Calculated defect formation energy and maximum shift of a host atom for hydrogen interstitials

We take 12 hydrogen interstitials and compare their defect formation energy and maximum shift of a host atom, calculated with MACE-MPA-0 using MACE 0.3.16.

| crystal | crystal structure | defect | defect formation energy (eV) | max. shift of a host atom (Å) |
|---|---|---|---|---|
| TaC | rock salt | H interstitial, cell of 33 atoms | 1.650 | 0.1 |
| TaB2 | P6/mmm | H interstitial, cell of 25 atoms | 1.433 | 0.1 |
| GaAlP2 | P-4m2 | H interstitial, cell of 33 atoms | 1.224 | 0.7 |
| SiGe3 | P-6m2 | H interstitial, cell of 33 atoms | 0.977 | 0.5 |
| SiGe | zinc blende | H interstitial, cell of 33 atoms | 0.908 | 0.2 |
| AlGaIn2N4 | Pm | H interstitial, cell of 33 atoms | 0.662 | 0.3 |
| TaSiC2 | P3m1 | H interstitial, cell of 37 atoms | 0.408 | 0.2 |
| In2O3 | Ia-3 | H interstitial, cell of 41 atoms | -0.022 | 0.3 |
| AuPd | R-3m | H interstitial, cell of 33 atoms | -0.215 | 0.1 |
| TiSn3O8 | Cmmm | H interstitial, cell of 25 atoms | -0.267 | 0.3 |
| SrRuO3 | Cmcm | H interstitial, cell of 31 atoms | -0.318 | 0.2 |
| Ti | fcc | H interstitial, cell of 28 atoms | -0.721 | 0.0 |

There is no clear pattern between defect formation energy and maximum shift of a host atom across these crystals. The defect formation energy spans from the H interstitial in Ti, at -0.721 eV, to the H interstitial in TaC, at 1.650 eV.

We treat the defects as neutral, with energies for atoms exchanged with the pure elements.